# Calculated formation energies of crystals that contain tungsten

For 9 crystals that contain tungsten, the formation energies were calculated with PBE+D3(BJ) using VASP. The results are collected in the following table. The mean atomic mass is obtained from the composition and does not depend on the calculations.

```
crystal            mean atomic mass (u)  formation energy (eV/atom)
TiWO4 (P-6m2)                      49.3                     −2.1886
NbW3S8 (P6_3/mmc)                  75.1                     −1.0024
NbVW2S8 (Pmm2)                     64.0                     −1.0018
HfWMo2Se3S5 (Pm)                   79.3                     −0.9251
NbMnW2S8 (P3m1)                    64.3                     −0.9001
NbW3Se2S6 (P3m1)                   82.9                     −0.8947
TiW3Se4S4 (P-6m2)                  87.0                     −0.8232
WSnS4 (P2/m)                       71.8                     −0.5189
WAsBr (Pm)                        112.9                      0.0037
```

No crystal in the table exceeds the formation energy of WAsBr, which is 0.0037 eV/atom, and none falls below that of TiWO4, which is −2.1886 eV/atom. In general, the mean atomic mass is higher where the formation energy is higher, with some exceptions. The tendency does not hold for NbMnW2S8 and NbW3S8: with −0.9001 eV/atom the formation energy of NbMnW2S8 is higher than the −1.0024 eV/atom of NbW3S8, while the mean atomic mass of NbMnW2S8, 64.3 u, is lower than that of NbW3S8, 75.1 u.